For 6 crystals of four elements, the minimum direct gaps given below were obtained from PBE0 calculations performed with VASP. These calculations were performed on structures relaxed earlier with HSE06+D3. The mean atomic mass is not a calculated quantity but follows directly from the chemical formula.

```
crystal            mean atomic mass (u)  minimum direct gap (eV)
H4CN2O (Pnma)                         8                     7.64
H4CSN2 (Pmc2_1)                      10                     5.35
H4SeCN2 (Pmc2_1)                     15                     4.77
TeH4CN2 (Pnma)                       21                     4.39
Bi6Te3Se4S2 (Cm)                    134                     2.27
Bi6Te3Se4S2 (P-1)                   134                     2.26
```

The largest minimum direct gap in the table is that of H4CN2O, at 7.64 eV, whereas Bi6Te3Se4S2 (P-1), at 2.26 eV, has the smallest. The data indicate an inverse tendency: where the minimum direct gap is larger, the mean atomic mass is mostly lower.